Point defects in crystals that contain barium: maximum gap near the Fermi level, distance to the site's neighbours and change in volume per atom

Below are 8 point defects in crystals that contain barium. Their maximum gap near the Fermi level, distance to the site's neighbours and change in volume per atom were calculated using PBE as implemented in VASP.

| crystal | crystal structure | defect | max. gap near the Fermi level (eV) | mean distance to neighbours (Å) | change in volume (%) |
|---|---|---|---|---|---|
| BaSrTi2O6 | Amm2 | 16.7% P | 1.006 | 2.557 | 19.072 |
| BaZrO3 | cubic perovskite | In-doped, cell of 40 atoms | 3.327 | 2.177 | 0.631 |
| BaI2 | Pnma | 6.25% Se | 2.242 | 3.241 | 0.856 |
| BaZr2PbO6 | Pmm2 | 8.33% Cl | 3.041 | 2.554 | 4.811 |
| BaSrLiReO6 | F-43m | Mo-doped, cell of 40 atoms | 1.782 | 1.931 | 0.255 |
| BaTiO3 | R3m | 4.76% N | 1.118 | 1.993 | 1.141 |
| BaO2 | I4/mmm | 25% Cl | 2.937 | 3.180 | 32.941 |
| Ba2I2O | Ibam | 25% Te | 2.261 | 3.867 | -0.234 |

The change in volume per atom ranges from -0.234 % for Ba2I2O with 25% Te to 32.941 % for BaO2 with 25% Cl. We see no obvious link between change in volume per atom and maximum gap near the Fermi level in this set.